The table lists the density of states near the Fermi level, density and mean nearest-neighbour distance of 16 crystals that contain aluminium. All values were calculated with LDA in Quantum ESPRESSO.

| crystal | structure | DOS within 0.2 eV of the Fermi level (states/eV per atom) | density (g/cm³) | mean nearest-neighbour distance (Å) |
|---|---|---|---|---|
| AlCuWMo | F-43m | 0.55 | 10.92 | 2.63 |
| Ti3AlCu2 | P4/mmm | 0.97 | 5.93 | 2.65 |
| Al3Pt | Pm-3n | 0.32 | 7.79 | 2.52 |
| LiAl3 | Cu3Au type | 0.32 | 2.35 | 2.80 |
| Nb3AlRu2 | P4/mmm | 0.78 | 9.00 | 2.71 |
| AlWB | Cmcm | 0.20 | 10.90 | 2.15 |
| AlCu2Mo3 | P4/mmm | 0.56 | 9.06 | 2.61 |
| Al2AsN | R3m | 0.18 | 3.83 | 2.04 |
| NbAlN2 | P-3m1 | 0.25 | 6.55 | 2.07 |
| AlPt | R-3m | 0.26 | 12.86 | 2.60 |
| ScAl2 | cubic Laves | 0.63 | 3.18 | 2.78 |
| Al2Ru | P4/mmm | 0.35 | 5.30 | 2.51 |
| Zr3Al3NiCu2 | P-62m | 0.52 | 6.43 | 2.53 |
| AlNi | CsCl type | 0.39 | 6.26 | 2.45 |
| AlCo2Ge2 | P-3m1 | 0.35 | 7.50 | 2.35 |
| TiAl2 | Cmcm | 0.71 | 3.67 | 2.69 |

Of all the crystals, LiAl3 has the largest mean nearest-neighbour distance. It is 2.80 Å. At the other end stands Al2AsN, with 2.04 Å. Crystals with a larger mean nearest-neighbour distance mostly have a higher density of states near the Fermi level as well. LiAl3 has a larger mean nearest-neighbour distance than AlCu2Mo3 (2.80 Å against 2.61 Å). Yet its density of states near the Fermi level is lower: 0.32 states/eV per atom against 0.56 states/eV per atom.